**Density of states near the Fermi level and work function of films that contain tungsten: calculated values**

This table contains 19 films that contain tungsten. Their density of states near the Fermi level and work function were computed in CP2K 2026.2 with PBEsol. Before the values were calculated, the structures were relaxed with PBE.

```
crystal           crystal structure                     film  DOS within 0.2 eV of the Fermi level (states/eV per atom)  work function (eV)
Hf2TiWC4(010)                  C2/m                    7.9 Å                                                      0.299               3.817
WMoN2(11-20)                   P3m1                    7.3 Å                                                      0.470               4.376
NbWMoC3(010)                   Amm2                    5.9 Å                                                      0.553               4.228
WSiGe(100)                        –   8 Å, Ge at the surface                                                      0.556               4.872
WMoSi4(100)                    C2/m                    7.9 Å                                                      0.557               4.569
HfVWC3(11-20)                  P3m1                    6.3 Å                                                      0.558               4.058
VWCN(11-20)                     R3m                    4.6 Å                                                      0.564               4.739
Ti2W5Si5Ge3(100)                  –   8 Å, Ti at the surface                                                      0.575               4.222
NbWSi2Ge2(010)                 Amm2                    9.4 Å                                                      0.577               4.292
Nb2W3(110)                        –  11 Å, Nb at the surface                                                      0.668               4.744
WMoC2(10-10)                  P-3m1                    5.1 Å                                                      0.677               4.803
WMo3Si2Ge2(100)                   –   10 Å, W at the surface                                                      0.726               4.464
Pt3W(100)                    I4/mmm                    9.8 Å                                                      0.761               5.478
AlRuW(11-20)                   P3m1                    5.7 Å                                                      0.809               4.432
TiWC(11-20)                    P3m1                    7.5 Å                                                      0.812               3.713
CoWP(010)                      Pnma                    5.6 Å                                                      0.913               4.931
TiW2(100)                      Fmmm                    7.9 Å                                                      1.000               4.037
CoPtW2P2(100)                Pmn2_1                    4.0 Å                                                      1.019               5.141
NbW2(100)                    I4/mmm                    4.8 Å                                                      1.564               3.864
```

The highest density of states near the Fermi level in the table is found for NbW2(100) (1.564 states/eV per atom), the lowest for Hf2TiWC4(010) (0.299 states/eV per atom). Across these crystals, the density of states near the Fermi level gives no clear indication of the work function.